In this table you will find 8 crystals that contain carbon. I computed their minimum direct gaps with r2SCAN, running VASP. Before these calculations, the structures had been relaxed with another method, namely LDA. The column with the mean atomic mass needs no calculation, since the formula already fixes it.

| crystal | structure | minimum direct gap (eV) | mean atomic mass (u) |
|---|---|---|---|
| SnC | zinc blende | 1.157 | 65.4 |
| GaAuC2O6 | R-3 | 1.808 | 38.7 |
| TiC | zinc blende | 0.640 | 29.9 |
| SnC2O6 | C222 | 2.514 | 26.5 |
| AlAgC2O6 | R-3 | 3.683 | 25.5 |
| SiC | wurtzite | 4.510 | 20.0 |
| SiC | R-3m | 2.105 | 20.0 |
| LiAlC2O6 | R-3 | 6.011 | 15.4 |

Where the mean atomic mass is higher, the minimum direct gap is mostly smaller. Not every pair fits. For AlAgC2O6 and SiC (R-3m) the mean atomic mass is 25.5 u and 20.0 u, the minimum direct gap 3.683 eV and 2.105 eV, so AlAgC2O6 has the larger minimum direct gap in spite of its higher mean atomic mass. Whether all of these crystals can actually be made is not something these calculations reveal, and some are known only on paper.